Calculated change in volume per atom and distance to the site's neighbours for point defects in crystals that contain tungsten

What you see in the table are the change in volume per atom and distance to the site's neighbours of 6 point defects in crystals that contain tungsten, calculated with r2SCAN using the unnamed code.

| crystal | crystal structure | defect | change in volume (%) | mean distance to neighbours (Å) |
|---|---|---|---|---|
| TiAl4W | Amm2 | 16.7% Hf | 0.97 | 2.847 |
| Pt3W | I4/mmm | 20% Re | -0.32 | 2.780 |
| WSi2 | P6_222 | 5.56% Sn | 2.65 | 2.710 |
| W3MoSi8 | C2/m | Sn-doped, cell of 36 atoms | 1.93 | 2.703 |
| W6MoN7 | P-6m2 | 14.3% Cl | 9.29 | 2.693 |
| TaW7N8 | Pm | Ti-doped, cell of 32 atoms | -0.51 | 2.176 |

The distance to the site's neighbours spans from 2.176 Å for Ti-doped TaW7N8 up to 2.847 Å for TiAl4W with 16.7% Hf. In this table there is no clear connection between the change in volume per atom and the distance to the site's neighbours.